Here we collect the effective electron mass, density, band gap and volume per atom of 11 crystals of three elements. The values come from calculations with LDA, run in CP2K.

| crystal | structure | electron mass (mₑ) | density (g/cm³) | band gap (eV) | volume per atom (Å³) |
|---|---|---|---|---|---|
| KSnP | P6_3mc | 0.31 | 3.789 | 0.8 | 27.576 |
| ScInO3 | R3c | 0.40 | 5.805 | 2.8 | 11.887 |
| Mg3TeSe2 | Cmc2_1 | 0.16 | 3.530 | 2.2 | 28.105 |
| Sc3GaN4 | P-43m | 0.37 | 4.097 | 2.0 | 13.203 |
| GaCuO2 | R-3m | 0.47 | 6.395 | 0.9 | 10.728 |
| Al3GaSb4 | P-43m | 0.11 | 4.688 | 0.5 | 28.235 |
| AlInO3 | Cm | 0.26 | 5.851 | 2.0 | 10.773 |
| Al2Cd2Se5 | P-3m1 | 0.12 | 5.264 | 0.3 | 23.613 |
| Zn3PbS4 | P3m1 | 0.58 | 5.149 | 0.5 | 21.431 |
| YAlN2 | R-3m | 0.29 | 5.426 | 0.5 | 11.009 |
| Zn3Cd2Te5 | R3m | 0.07 | 5.911 | 0.8 | 29.748 |

The smallest volume per atom belongs to GaCuO2 (10.728 Å³). The largest belongs to Zn3Cd2Te5 (29.748 Å³). The effective electron mass and the volume per atom tend to move in opposite directions. A larger effective electron mass usually goes with a smaller volume per atom. Zn3PbS4 and AlInO3 break the pattern. The effective electron mass is 0.58 mₑ for Zn3PbS4 and 0.26 mₑ for AlInO3. The volume per atom is 21.431 Å³ for Zn3PbS4 and 10.773 Å³ for AlInO3, so that of Zn3PbS4 is larger. Sc3GaN4 likewise goes against the tendency when set beside YAlN2. Its effective electron mass of 0.37 mₑ exceeds the 0.29 mₑ of YAlN2. However, the volume per atom of Sc3GaN4 is larger: 13.203 Å³, against 11.009 Å³ for YAlN2. Crystals that contain oxygen number 3. On average their volume per atom is 11.129 Å³, against 22.865 Å³ for the others.